Outward shift of the neighbours and maximum shift of a host atom, calculated with PET-MAD-S 1.6 in UPET, for 8 point defects in crystals that contain silicon. Values are below.

```
crystal   crystal structure                                             defect  mean outward shift of neighbours (Å)  max. shift of a host atom (Å)
SiGe7                    Cm                Ge-on-Si antisite, cell of 32 atoms                                   0.0                           0.05
Si4GeSn3                R3m                Si-on-Ge antisite, cell of 32 atoms                                   0.0                           0.05
Si3Ge4                  R3m  Ge-on-Si antisite (site 6 of 6), cell of 42 atoms                                   0.0                           0.05
Si                 P6_3/mmc                       Si vacancy, cell of 35 atoms                                  -0.1                           0.14
Si4SnC                 Imm2                 Si-on-C antisite, cell of 30 atoms                                   0.3                           0.35
Si9Ge                    Cm         Si vacancy (site 9 of 9), cell of 29 atoms                                  -0.2                           0.35
Si7Ge                 P-43m        Si vacancy (next to 4 Si), cell of 31 atoms                                  -0.3                           0.44
Si4Ge3C                Amm2   C-on-Si antisite (next to 2 C), cell of 32 atoms                                   0.6                           0.61
```

No clear link between outward shift of the neighbours and maximum shift of a host atom in this table. Outward shift of the neighbours runs from -0.3 Å for the Si vacancy in Si7Ge up to 0.6 Å for the C-on-Si antisite in Si4Ge3C.